**Crystals of space group I4mm that contain ruthenium compared by elastic constant C11, shear modulus and density**

All values in the table are calculated. They cover the elastic constant C11, shear modulus and density of 16 crystals of space group I4mm that contain ruthenium and come from PET-OMat-S runs in UPET 0.3.1.

```
crystal,C11 (GPa),shear modulus (GPa),density (g/cm³)
CoNiRuSi6,196,45.69,5.18
NiCuRu,298,80.64,10.11
CoPdRuSi6,187,33.74,5.46
Fe2NiRu2,276,62.92,9.90
CoIrRu,505,170.22,14.94
NiCu3Ru,263,59.82,9.64
Al3NiRu,250,89.82,6.00
Al2NiAgRu,223,68.70,7.67
Al6CuRuMo,120,27.00,4.52
CoIrRuSi6,206,38.50,6.59
Fe2Ni2Ru,322,82.19,9.30
TiCoRuSi6,168,64.92,4.70
AlCoRu,253,91.83,8.08
NiRhRu,448,130.64,11.23
CoRhRu,427,144.14,11.31
AlRhRu,312,80.31,9.26
```

The density ranges from 4.52 g/cm³ for Al6CuRuMo to 14.94 g/cm³ for CoIrRu. In most cases a crystal with a higher elastic constant C11 also has a higher density.

Not every pair fits. Fe2Ni2Ru has an elastic constant C11 of 322 GPa and NiCuRu one of 298 GPa, yet the density of Fe2Ni2Ru (9.30 g/cm³) is lower than that of NiCuRu (10.11 g/cm³). The tendency also fails for AlRhRu and Fe2NiRu2, where AlRhRu has the higher elastic constant C11, at 312 GPa against 276 GPa, while its density of 9.26 g/cm³ is lower than the 9.90 g/cm³ of Fe2NiRu2. Averaged over the 4 crystals that contain silicon, the density is 5.48 g/cm³. For the others it is 9.33 g/cm³.